**Table of change in volume per atom, substitution energy and distance to the site's neighbours for phosphorus-doped crystals**

Below are 8 phosphorus-doped crystals with their change in volume per atom, substitution energy and distance to the site's neighbours, each calculated with SevenNet-0 using SevenNet.

| crystal | crystal structure | defect | change in volume (%) | substitution energy (eV) | mean distance to neighbours (Å) |
|---|---|---|---|---|---|
| FeSb | Cmcm | P-doped, cell of 32 atoms | −1.651 | −0.956 | 2.204 |
| Si7Ge | R3m | P-doped, cell of 32 atoms | −0.730 | −0.194 | 2.359 |
| Si2Ge | P-3m1 | P-doped, +1% biaxial strain in the (0001) plane, cell of 24 atoms | −0.544 | −0.084 | 2.379 |
| SrS2 | I4/mcm | P-doped, cell of 24 atoms | 0.360 | 1.205 | 2.048 |
| MoN | P6_3/mmc | P-doped, cell of 32 atoms | 2.787 | 0.798 | 2.335 |
| HfN | rock salt | P-doped, cell of 32 atoms | 3.174 | 2.807 | 2.413 |
| Si4GeC3 | Pmm2 | P-doped, cell of 32 atoms | 3.388 | 0.436 | 2.269 |
| GeO2 | P4_12_12 | P-doped, cell of 24 atoms | 3.796 | 3.833 | 2.203 |

The change in volume per atom and the substitution energy mostly rise together: a larger change in volume per atom usually comes with a higher substitution energy. One exception involves P-doped Si4GeC3 and P-doped SrS2. The change in volume per atom of P-doped Si4GeC3 (3.388 %) exceeds that of P-doped SrS2 (0.360 %), while its substitution energy (0.436 eV) is lower than that of P-doped SrS2 (1.205 eV). P-doped GeO2 shows the largest change in volume per atom in the table, at 3.796 %, while P-doped FeSb shows the smallest change in volume per atom, at −1.651 %. All defects carry no charge. Their energies assume that atoms are exchanged with the pure elements.